I calculated the formation energy and lattice parameter a of 9 crystals with the zinc-blende structure with HSE06, using VASP, and the table lists the results.

| crystal | formation energy (eV/atom) | a (Å) |
|---|---|---|
| TaC | -0.1743 | 4.800 |
| InN | 0.0412 | 4.985 |
| ZnS | -0.9428 | 5.420 |
| SrO | -2.6251 | 5.590 |
| ZrS | -1.0229 | 5.709 |
| TaGe | 1.0708 | 5.814 |
| PdTe | -0.2168 | 5.966 |
| TaSn | 1.6731 | 6.278 |
| InSb | -0.2304 | 6.543 |

The formation energy ranges from -2.6251 eV/atom for SrO to 1.6731 eV/atom for TaSn. Between formation energy and lattice parameter a there is no evident link in these data. Averaged over the 3 crystals that contain tantalum, the formation energy comes to 0.8565 eV/atom, against -0.8328 eV/atom for the rest.